## Computed minimum direct gap, electron affinity, surface energy and mean nearest-neighbour distance of films that contain cadmium

I calculated the minimum direct gap, electron affinity, surface energy and mean nearest-neighbour distance of 11 films that contain cadmium with PBEsol, using VASP, and collected the results in the following table.

```
crystal            crystal structure    film  minimum direct gap (eV)  electron affinity (eV)  surface energy (J/m²)  mean nearest-neighbour distance (Å)
SrCd2Sb2(11-20)                P-3m1   4.7 Å                     1.33                   3.166                    0.5                                 2.91
Cd2TeSe(100)                  Pmn2_1   4.4 Å                     2.21                   3.508                    0.2                                 2.62
Cd4Te2SeS(11-20)                 R3m   4.4 Å                     1.98                   3.613                    0.2                                 2.60
ZnCd3Se2S2(11-20)                R3m   4.1 Å                     2.13                   3.776                    0.3                                 2.42
MgCdSe2(110)                   I-42d  10.6 Å                     1.92                   4.071                    0.4                                 2.55
MgCd2HgSe4(010)                   Cm   6.4 Å                     1.51                   4.152                    0.4                                 2.57
Cd5HgTe3Se3(010)                  Cm  13.4 Å                     0.80                   4.516                    0.3                                 2.65
Cd2SeS(10-10)                 P6_3mc   7.3 Å                     1.08                   4.612                    0.4                                 2.49
CdGeP2(11-20)                    R3m   8.0 Å                     0.63                   4.694                    0.4                                 2.33
Cd2SnO4(010)                    Pbam   5.0 Å                     0.93                   4.802                    0.9                                 2.09
ZnCdO2(11-20)                   P3m1   6.8 Å                     0.91                   4.946                    0.8                                 1.97
```

At the top end, the electron affinity of ZnCdO2(11-20) was 4.946 eV. At the bottom end was SrCd2Sb2(11-20), with an electron affinity of 3.166 eV. When the crystals were compared, those with a larger electron affinity mostly had a smaller mean nearest-neighbour distance. The trend was broken by Cd5HgTe3Se3(010) and ZnCd3Se2S2(11-20): although the electron affinity of Cd5HgTe3Se3(010) (4.516 eV) was larger than that of ZnCd3Se2S2(11-20) (3.776 eV), its mean nearest-neighbour distance (2.65 Å) was larger than that of ZnCd3Se2S2(11-20) (2.42 Å).